## Substitution energy and maximum gap near the Fermi level of tin-doped crystals

The following table covers 10 tin-doped crystals and gives their substitution energy and maximum gap near the Fermi level as calculated with PBEsol in GPAW.

```json
[
  {"crystal": "Y3InN4", "crystal structure": "R-3m", "defect": "Sn-doped, cell of 32 atoms", "substitution energy (eV)": 4.542, "max. gap near the Fermi level (eV)": 0.43},
  {"crystal": "Al2SbAs", "crystal structure": "R3m", "defect": "Sn-doped, cell of 28 atoms", "substitution energy (eV)": 1.157, "max. gap near the Fermi level (eV)": 0.20},
  {"crystal": "Na3AsS4", "crystal structure": "I-43m", "defect": "Sn-doped, cell of 32 atoms", "substitution energy (eV)": 0.305, "max. gap near the Fermi level (eV)": 1.44},
  {"crystal": "Si", "crystal structure": "diamond", "defect": "Sn-doped, cell of 54 atoms", "substitution energy (eV)": 0.612, "max. gap near the Fermi level (eV)": 0.43},
  {"crystal": "InAlSb2", "crystal structure": "R3m", "defect": "Sn-doped, cell of 28 atoms", "substitution energy (eV)": 0.850, "max. gap near the Fermi level (eV)": 0.41},
  {"crystal": "ScAl3In2N6", "crystal structure": "P3m1", "defect": "Sn-doped, cell of 36 atoms", "substitution energy (eV)": 0.389, "max. gap near the Fermi level (eV)": 0.70},
  {"crystal": "Al2AsP", "crystal structure": "P3m1", "defect": "Sn-doped, cell of 36 atoms", "substitution energy (eV)": 1.712, "max. gap near the Fermi level (eV)": 1.24},
  {"crystal": "GeSb2Te3Se", "crystal structure": "–", "defect": "Sn-doped, sheet, cell of 28 atoms", "substitution energy (eV)": -0.156, "max. gap near the Fermi level (eV)": 0.50},
  {"crystal": "AlInO3", "crystal structure": "R32", "defect": "Sn-doped, cell of 40 atoms", "substitution energy (eV)": 1.302, "max. gap near the Fermi level (eV)": 2.19},
  {"crystal": "Si7Ge", "crystal structure": "Pmm2", "defect": "Sn-doped, cell of 32 atoms", "substitution energy (eV)": 0.448, "max. gap near the Fermi level (eV)": 0.34}
]
```

In this set the maximum gap near the Fermi level does not follow the substitution energy in any clear way. The substitution energy ranges from -0.156 eV for Sn-doped GeSb2Te3Se up to 4.542 eV for Sn-doped Y3InN4.

The energies listed are for neutral defects, with the pure elements as the source and sink of atoms.